# Crystals of space group Fm-3m that contain oxygen: computed transverse speed of sound and minimum direct gap

We calculated transverse speed of sound and minimum direct gap for 10 crystals of space group Fm-3m that contain oxygen with r2SCAN in the unnamed code, and the results are collected in the table below.

| crystal | transverse speed of sound (km/s) | minimum direct gap (eV) |
|---|---|---|
| SrCaTi2O6 | 5.136 | 2.3 |
| Ca2LiReO6 | 3.386 | 2.1 |
| BaCaTi2O6 | 4.844 | 2.2 |
| KLaTi2O6 | 4.770 | 2.2 |
| Sr2HfPbO6 | 3.276 | 3.3 |
| KLaSn2O6 | 3.963 | 2.3 |
| Sr2LiReO6 | 3.073 | 2.2 |
| Ba2LiReO6 | 2.643 | 2.4 |
| KLaZr2O6 | 4.180 | 3.1 |
| Ba2TaAlO6 | 3.721 | 4.1 |

Of all the crystals listed, Ba2TaAlO6 has the largest minimum direct gap (4.1 eV) and Ca2LiReO6 the smallest (2.1 eV). There is no obvious pattern connecting transverse speed of sound with minimum direct gap in the table. The series Ca2LiReO6 2.1 eV, Sr2LiReO6 2.2 eV, Ba2LiReO6 2.4 eV swaps one element for the next one down its group, and the minimum direct gap goes up each time. Crystals that contain calcium (3 of them) average 2.2 eV in minimum direct gap, compared with 2.8 eV for the remainder. These results say nothing about whether each crystal can be made. A few of them exist only on paper.